This table collects calculated values for 10 films with (001) faces. The properties shown are work function and net spin moment per atom, and every value comes from PBEsol calculations in Quantum ESPRESSO 7.5.

```json
[
  {"crystal": "MgMnGe(001)", "crystal structure": "–", "film": "13 Å, Mg at the surface", "work function (eV)": 3.6, "net moment per atom (μB)": 0.649},
  {"crystal": "KFeCl3(001)", "crystal structure": "Pnma", "film": "21.3 Å", "work function (eV)": 4.0, "net moment per atom (μB)": 0.800},
  {"crystal": "Mn2Fe3(001)", "crystal structure": "C2/m", "film": "13.3 Å", "work function (eV)": 4.1, "net moment per atom (μB)": 1.912},
  {"crystal": "VCr2As2I2(001)", "crystal structure": "C2/m", "film": "6.1 Å", "work function (eV)": 4.2, "net moment per atom (μB)": 1.281},
  {"crystal": "FeNi(001)", "crystal structure": "C2/m", "film": "4.3 Å", "work function (eV)": 4.3, "net moment per atom (μB)": 1.818},
  {"crystal": "CrAl2FeGe2(001)", "crystal structure": "P-4m2", "film": "23.0 Å", "work function (eV)": 4.5, "net moment per atom (μB)": 0.499},
  {"crystal": "CrF2(001)", "crystal structure": "P2_1/c", "film": "4.7 Å", "work function (eV)": 4.9, "net moment per atom (μB)": 1.333},
  {"crystal": "Fe2CoNi(001)", "crystal structure": "Cmcm", "film": "8.1 Å", "work function (eV)": 4.9, "net moment per atom (μB)": 1.984},
  {"crystal": "MnP(001)", "crystal structure": "Pnma", "film": "8.7 Å", "work function (eV)": 5.0, "net moment per atom (μB)": 0.808},
  {"crystal": "FeNi2Ru(001)", "crystal structure": "–", "film": "9 Å, Ru at the surface", "work function (eV)": 5.0, "net moment per atom (μB)": 1.164}
]
```

It is natural to ask whether the work function and the net spin moment per atom are linked. For the crystals in this table, there is no clear sign that they are.